# Results for films that contain cobalt: density of states near the Fermi level, work function and maximum atomic spin moment

The table below holds the density of states near the Fermi level, work function and maximum atomic spin moment of 14 films that contain cobalt. All values were calculated with PBE in SIESTA 5.4.2. Structural relaxation had been carried out separately, with PBEsol.

```
crystal         crystal structure    film  DOS within 0.2 eV of the Fermi level (states/eV per atom)  work function (eV)  max. spin moment of an atom (μB)
Co3W(0001)               P6_3/mmc   6.1 Å                                                        1.0                4.76                             0.742
TaCo2Cu(11-20)               P3m1   8.0 Å                                                        1.1                3.93                             1.565
MnAl2Co(110)               P4/mmm   5.9 Å                                                        0.8                4.51                             3.253
Co2Pd4Si3(010)               Amm2  15.5 Å                                                        0.6                4.61                             0.860
Fe2CoNiB2(110)               Fmm2   7.1 Å                                                        0.8                4.30                             2.832
Mn2CoNi(110)               P4/mmm   8.1 Å                                                        1.1                4.42                             3.541
CoNi2Pd2(110)                I4mm   7.4 Å                                                        1.4                4.63                             2.012
Co6Ir(100)                   C2/m  12.4 Å                                                        1.1                4.32                             1.824
FeCo2Pt(110)                 Pmmm   4.2 Å                                                        1.0                4.85                             2.844
FeCo(001)                    Imma  15.9 Å                                                        0.7                4.67                             2.840
CoCu(11-20)               WC type   3.7 Å                                                        1.0                4.18                             1.947
CoPt(11-20)               WC type   8.0 Å                                                        1.3                4.66                             2.068
CoAg(110)                  P4/nmm   5.8 Å                                                        0.7                4.33                             1.865
FeCo2(0001)                 P-3m1   6.1 Å                                                        1.0                4.78                             2.441
```

In this table, the work function and the maximum atomic spin moment show no clear connection.